**Crystals of space group Pmmm that contain silicon, calculated density, formation energy, density of states near the Fermi level and volume per atom**

The table lists the density, formation energy, density of states near the Fermi level and volume per atom of 12 crystals of space group Pmmm that contain silicon, calculated with PBEsol in VASP 6.6.1.

```
crystal     density (g/cm³)  formation energy (eV/atom)  DOS within 0.2 eV of the Fermi level (states/eV per atom)  volume per atom (Å³)
K6SiTe                  1.5                      −0.184                                                      0.504                  54.1
ZrHf2TaSi4              9.2                      −0.487                                                      0.511                  16.7
ZrHf2TiSi4              7.7                      −0.562                                                      0.477                  16.4
HfTaSi2                10.7                      −0.406                                                      0.512                  16.2
ZrTi2PdSi4              5.7                      −0.553                                                      0.638                  14.9
Ti2SiGe                 5.5                      −0.564                                                      0.581                  14.9
TiTaSi2                 8.0                      −0.463                                                      0.547                  14.8
Zn3Pt3Si2              12.5                      −0.316                                                      0.303                  14.0
Ti2TaCoSi4              6.8                      −0.436                                                      0.819                  13.6
NbV3Si4                 5.6                      −0.375                                                      0.687                  13.3
V2SiGe                  6.3                      −0.260                                                      0.704                  13.3
TaCoSi2                 9.5                      −0.306                                                      0.660                  12.9
```

Where the density of states near the Fermi level is higher, the volume per atom is usually smaller. HfTaSi2 and Zn3Pt3Si2 run against this tendency: HfTaSi2 has the higher density of states near the Fermi level (0.512 states/eV per atom against 0.303 states/eV per atom), yet its volume per atom is larger (16.2 Å³ against 14.0 Å³). K6SiTe shows the largest volume per atom, 54.1 Å³, while TaCoSi2 shows the smallest volume per atom, 12.9 Å³. K6SiTe and HfTaSi2 match closely in density of states near the Fermi level (0.504 states/eV per atom, 0.512 states/eV per atom) but not in volume per atom (54.1 Å³, 16.2 Å³).